### A survey of density of states near the Fermi level and work function in films with (110) faces

For 8 films with (110) faces we collect here the density of states near the Fermi level and work function, obtained from calculations with PBEsol in CP2K. The crystal structures had been relaxed beforehand with r2SCAN.

| crystal | crystal structure | film | DOS within 0.2 eV of the Fermi level (states/eV per atom) | work function (eV) |
|---|---|---|---|---|
| Ti4Al5Ag(110) | P4/mmm | 4.0 Å | 1.456 | 4.03 |
| NbW4(110) | I4/mmm | 4.5 Å | 1.114 | 4.77 |
| V2RuMo(110) | Heusler | 8.5 Å | 0.861 | 4.87 |
| Al5Co2NiIr2(110) | P2/m | 5.3 Å | 0.627 | 4.64 |
| HfRu(110) | CsCl type | 9.1 Å | 0.614 | 4.51 |
| MgGaNi2(110) | Heusler | 4.1 Å | 0.578 | 3.95 |
| IrRuSi2(110) | P4/mmm | 14.8 Å | 0.451 | 5.10 |
| TiTaSi2Ge2(110) | F222 | 4.2 Å | 0.432 | 4.63 |

Knowing the work function of a crystal here tells us little about its density of states near the Fermi level, since the two do not appear to be related in any clear way.